# Point defects in crystals that contain carbon: density of states near the Fermi level, maximum shift of a host atom and outward shift of the neighbours

The table below gives the density of states near the Fermi level, maximum shift of a host atom and outward shift of the neighbours of 9 point defects in crystals that contain carbon, calculated with r2SCAN in VASP 6.6.1.

| crystal | crystal structure | defect | DOS within 0.4 eV of the Fermi level (states/eV per atom) | max. shift of a host atom (Å) | mean outward shift of neighbours (Å) |
|---|---|---|---|---|---|
| Ge3C | P6_3mc | Ge-on-C antisite, cell of 32 atoms | 0.120 | 0.37 | 0.255 |
| HfTi2CN2 | P-3m1 | Hf vacancy, cell of 23 atoms | 0.210 | 0.11 | 0.108 |
| TiTaC2 | P4/mmm | Ti vacancy, cell of 31 atoms | 0.230 | 0.09 | 0.080 |
| Ta2Nb2CN3 | P3m1 | Ta vacancy (next to 3 C and 3 N), cell of 31 atoms | 0.267 | 0.14 | 0.106 |
| ZrHf2CN2 | P-3m1 | Zr-on-Hf antisite, cell of 24 atoms | 0.273 | 0.03 | 0.025 |
| Zr2HfAlC4 | Pmmm | Zr-on-Hf antisite, cell of 32 atoms | 0.364 | 0.02 | 0.020 |
| Nb2CN | Imm2 | C vacancy, cell of 31 atoms | 0.467 | 0.04 | 0.034 |
| V2AlC | P6_3/mmc | C-on-Al antisite, cell of 32 atoms | 0.579 | 0.12 | −0.058 |
| Ti8CN3 | P-4m2 | N vacancy (site 2 of 2), cell of 23 atoms | 0.651 | 0.08 | 0.031 |

Of all the crystals listed, the Ge-on-C antisite in Ge3C has the largest outward shift of the neighbours (0.255 Å) and the C-on-Al antisite in V2AlC the smallest (−0.058 Å). Here density of states near the Fermi level and outward shift of the neighbours tend to go in opposite directions: where the density of states near the Fermi level is higher, the outward shift of the neighbours is mostly smaller. The C vacancy in Nb2CN and the Zr-on-Hf antisite in ZrHf2CN2 run against this: the C vacancy in Nb2CN has the higher density of states near the Fermi level (0.467 states/eV per atom against 0.273 states/eV per atom), yet its outward shift of the neighbours is larger (0.034 Å against 0.025 Å).